## Density of states near the Fermi level and work function across a set of films with (10-11) faces

In this section we turn to 10 films with (10-11) faces, whose density of states near the Fermi level and work function were calculated with r2SCAN using the unnamed plane-wave code and are set out in the table below. Before these calculations were made, the structures had been relaxed with a different method, PBEsol.

| crystal | crystal structure | film | DOS within 0.2 eV of the Fermi level (states/eV per atom) | work function (eV) |
|---|---|---|---|---|
| Sn4As3(10-11) | R-3m | 7.0 Å | 0.281 | 4.448 |
| Ti9N2O7(10-11) | – | 7 Å, N at the surface | 0.298 | 3.693 |
| TiO(10-11) | P-62m | 7.1 Å | 0.434 | 3.468 |
| Ti9S2O7(10-11) | – | 7 Å, S at the surface | 0.614 | 4.322 |
| NbCo6Ge6(10-11) | P6/mmm | 11.2 Å | 0.635 | 4.917 |
| Ti9Se2O7(10-11) | – | 7 Å, Se at the surface | 0.651 | 4.464 |
| ZrCo6Si6(10-11) | P6/mmm | 7.3 Å | 0.665 | 5.017 |
| Ni2Cu3(10-11) | R-3m | 8.6 Å | 0.816 | 4.686 |
| Pt4Os(10-11) | R-3m | 9.5 Å | 1.190 | 5.513 |
| IrRu(10-11) | P-3m1 | 9.1 Å | 1.198 | 4.956 |

The density of states near the Fermi level broadly follows the work function, so that crystals whose work function is larger tend to have a density of states near the Fermi level that is higher too. Compare Sn4As3(10-11) and TiO(10-11). Although the work function of Sn4As3(10-11) is larger (4.448 eV against 3.468 eV), its density of states near the Fermi level (0.281 states/eV per atom) is lower than the 0.434 states/eV per atom of TiO(10-11). Sn4As3(10-11), with a work function of 4.448 eV, and Ti9Se2O7(10-11), with 4.464 eV, are hardly to be told apart by this measure, but their densities of states near the Fermi level, 0.281 states/eV per atom and 0.651 states/eV per atom, are clearly different. Averaged over the 4 crystals that contain oxygen, the density of states near the Fermi level comes to 0.499 states/eV per atom, compared with 0.797 states/eV per atom for the remainder. The highest density of states near the Fermi level in the table belongs to IrRu(10-11) and the lowest to Sn4As3(10-11), the two values being 1.198 states/eV per atom and 0.281 states/eV per atom.